### Density and mean nearest-neighbour distance for a set of crystals of three elements

Listed below are 15 crystals of three elements together with their density and mean nearest-neighbour distance, as calculated in VASP at the PBE level. The mean atomic mass is simply read off from the formula of each crystal, not obtained from the calculations.

| crystal | structure | density (g/cm³) | mean nearest-neighbour distance (Å) | mean atomic mass (u) |
|---|---|---|---|---|
| LiFeH4 | Cmmm | 2.42 | 1.64 | 11.1 |
| Al4SiC2 | R3m | 2.66 | 2.14 | 22.9 |
| ZrMnF6 | Fm-3m | 3.01 | 2.04 | 32.5 |
| KNbO3 | R-3 | 3.81 | 2.07 | 36.0 |
| Mg2SeS | R-3m | 3.43 | 2.66 | 39.9 |
| BaCuF4 | Cmc2_1 | 5.03 | 2.12 | 46.1 |
| B6Sb5N | P31m | 6.03 | 1.97 | 57.3 |
| NdClO | Cmme | 5.82 | 2.60 | 65.2 |
| EuAl2Ga2 | I4/mmm | 5.65 | 2.71 | 69.1 |
| Ta2MoSi6 | Immm | 8.04 | 2.65 | 69.6 |
| BaNi2Ge2 | I4/mmm | 6.40 | 2.60 | 80.0 |
| In3SbP2 | C222_1 | 4.96 | 2.64 | 88.0 |
| Hf4P4C | I4/mmm | 6.61 | 2.44 | 94.4 |
| In2AgSn | P-3m1 | 7.62 | 3.10 | 114.1 |
| HgPbTe2 | P-4m2 | 6.41 | 2.97 | 165.7 |

The highest density in the table belongs to Ta2MoSi6, at 8.04 g/cm³, and the lowest to LiFeH4, at 2.42 g/cm³. As a general trend, a crystal with a higher density tends to have a higher mean atomic mass too. The trend does not hold for B6Sb5N and In3SbP2. Although the density of B6Sb5N is higher (6.03 g/cm³ against 4.96 g/cm³), its mean atomic mass of 57.3 u is lower than the 88.0 u of In3SbP2. Although the atoms of In3SbP2 are heavier, it is less dense than B6Sb5N. The reason is that they take up more room: the volume per atom is 29.487 Å³ for In3SbP2 against 15.778 Å³ for B6Sb5N, and density is mean atomic mass divided by volume per atom. Although BaNi2Ge2 and HgPbTe2 are almost matched in density (6.40 g/cm³ versus 6.41 g/cm³), they are well apart in mean atomic mass (80.0 u versus 165.7 u).